## Lattice parameter a and elastic constant C44 of selected crystals of space group I-4m2 that contain selenium

For 13 crystals of space group I-4m2 that contain selenium I calculated lattice parameter a and elastic constant C44 with PBEsol. The runs were done in Quantum ESPRESSO, and the results are in the table. Whether every crystal listed can be made is not something these calculations tell you. Some are known only as calculated structures.

| crystal | a (Å) | C44 (GPa) |
|---|---|---|
| Zn2BeSeS2 | 3.7145 | 49 |
| Zn3SeS2 | 3.8532 | 45 |
| MgZn2SeS2 | 3.9178 | 35 |
| MgZn2Se2S | 3.9686 | 28 |
| Zn5TeSe2S2 | 3.9802 | 39 |
| Zn2HgSe2S | 4.0102 | 32 |
| MgZn2Se3 | 4.0396 | 29 |
| Mg3SeS2 | 4.0657 | 25 |
| Cd3SeS2 | 4.1887 | 24 |
| Cd2HgSeS2 | 4.2043 | 23 |
| MgScSe2I | 4.2594 | 8 |
| Zn2HgTe2Se | 4.3008 | 27 |
| Cd2HgTe2Se | 4.5267 | 20 |

Sorting by lattice parameter a roughly reverses the order by elastic constant C44, with a larger lattice parameter a usually meaning a lower elastic constant C44. Zn2HgSe2S and MgZn2Se2S do not fit the tendency. The lattice parameter a of Zn2HgSe2S is larger (4.0102 Å against 3.9686 Å), while its elastic constant C44 is higher (32 GPa against 28 GPa). Zn2HgTe2Se and Cd3SeS2 are another exception: Zn2HgTe2Se has the larger lattice parameter a (4.3008 Å against 4.1887 Å), yet its elastic constant C44 is higher (27 GPa against 24 GPa). The highest elastic constant C44 in the table belongs to Zn2BeSeS2 (49 GPa), the lowest to MgScSe2I (8 GPa).